**A table of point defects in crystals that contain nitrogen and their distance to the site's neighbours and density of states near the Fermi level**

Below are calculated distance to the site's neighbours and density of states near the Fermi level for 16 point defects in crystals that contain nitrogen. The calculations used r2SCAN and ran in the unnamed plane-wave code.

<table>
<tr><th>crystal</th><th>crystal structure</th><th>defect</th><th>mean distance to neighbours (Å)</th><th>DOS within 0.4 eV of the Fermi level (states/eV per atom)</th></tr>
<tr><td>NbMoN2</td><td>Pmm2</td><td>25% C</td><td>2.2068</td><td>0.233</td></tr>
<tr><td>NbN</td><td>WC type</td><td>5.56% C, −0.5% biaxial strain in the (0001) plane</td><td>2.2256</td><td>0.164</td></tr>
<tr><td>TaNb4N5</td><td>P-6m2</td><td>W-doped, cell of 40 atoms</td><td>2.1954</td><td>0.074</td></tr>
<tr><td>Ti2CN</td><td>R-3m</td><td>25% Se</td><td>2.3790</td><td>0.351</td></tr>
<tr><td>Ta2VN3</td><td>P3</td><td>25% Ti</td><td>2.1372</td><td>0.169</td></tr>
<tr><td>HfN</td><td>rock salt</td><td>Pt-doped, cell of 32 atoms</td><td>2.4323</td><td>0.282</td></tr>
<tr><td>NbCrN</td><td>P4/nmm</td><td>Ti-doped, cell of 24 atoms</td><td>2.1280</td><td>0.370</td></tr>
<tr><td>TiN</td><td>rock salt</td><td>Pt-doped, cell of 54 atoms</td><td>2.2219</td><td>0.455</td></tr>
<tr><td>MoN</td><td>P6_3mc</td><td>C-doped, cell of 32 atoms</td><td>2.1670</td><td>0.384</td></tr>
<tr><td>Sc3InN</td><td>Pm-3m</td><td>P-doped, cell of 40 atoms</td><td>2.4105</td><td>0.471</td></tr>
<tr><td>Ti7CN6</td><td>R-3m</td><td>14.3% Zr</td><td>2.2485</td><td>0.370</td></tr>
<tr><td>Zr2Hf3N5</td><td>R-3m</td><td>O-doped, cell of 30 atoms</td><td>2.3569</td><td>0.307</td></tr>
<tr><td>Ti6NbN7</td><td>R-3m</td><td>14.3% C</td><td>2.1454</td><td>0.405</td></tr>
<tr><td>WN</td><td>P6_3/mmc</td><td>Ta-doped, cell of 32 atoms</td><td>2.2493</td><td>0.307</td></tr>
<tr><td>CrW2MoN4</td><td>P-3m1</td><td>Ni-doped, cell of 32 atoms</td><td>2.1612</td><td>0.353</td></tr>
<tr><td>Zr3InN2</td><td>P6_3/mmc</td><td>P-doped, cell of 36 atoms</td><td>2.4770</td><td>0.441</td></tr>
</table>

The distance to the site's neighbours and the density of states near the Fermi level vary here without a clear connection. Compare NbN with 5.56% C and Pt-doped TiN. Their distance to the site's neighbours barely differs: 2.2256 Å against 2.2219 Å. Their density of states near the Fermi level does: 0.164 states/eV per atom against 0.455 states/eV per atom.